For 10 point defects in crystals that contain sulfur, the outward shift of the neighbours and defect formation energy given below were obtained from PET-OMat-S calculations performed in UPET.

| crystal | crystal structure | defect | mean outward shift of neighbours (Å) | defect formation energy (eV) |
|---|---|---|---|---|
| WMo2Se4S2 | – | Mo vacancy (next to 4 S and 2 Se), sheet, cell of 26 atoms | 0.013 | 5.497 |
| Sr4Se3S | Pm-3m | S vacancy, cell of 31 atoms | 0.077 | 4.655 |
| In4SeS5 | C2 | S-on-Se antisite, cell of 40 atoms | −0.073 | −0.128 |
| MgZn3HgS5 | R3m | Mg-on-Zn antisite (site 2 of 3), cell of 30 atoms | 0.075 | −1.253 |
| ScInCS | P3m1 | S vacancy, cell of 35 atoms | −0.085 | 3.665 |
| NaCrS2 | R-3m | Na vacancy, cell of 27 atoms | 0.018 | 1.860 |
| Mg2SeS | Cm | Se-on-S antisite (site 1 of 3), cell of 36 atoms | 0.095 | 0.350 |
| WMo2S6 | – | S vacancy, sheet, cell of 35 atoms | 0.021 | 2.896 |
| GaS | – | Ga-on-S antisite, sheet, cell of 36 atoms | 0.264 | 4.695 |
| MgZn2HgS4 | P3m1 | Hg vacancy, cell of 31 atoms | −0.151 | 2.185 |

- Within the present data, the defect formation energy gives no clear indication of the outward shift of the neighbours.
- Although the defect formation energy of the S vacancy in Sr4Se3S (4.655 eV) is close to that of the Ga-on-S antisite in GaS (4.695 eV), the outward shift of the neighbours is 0.077 Å for the S vacancy in Sr4Se3S and 0.264 Å for the Ga-on-S antisite in GaS.
- The outward shift of the neighbours ranges from −0.151 Å for the Hg vacancy in MgZn2HgS4 to 0.264 Å for the Ga-on-S antisite in GaS.

All defects are taken as neutral. Their energies are given for atoms exchanged with the pure elements.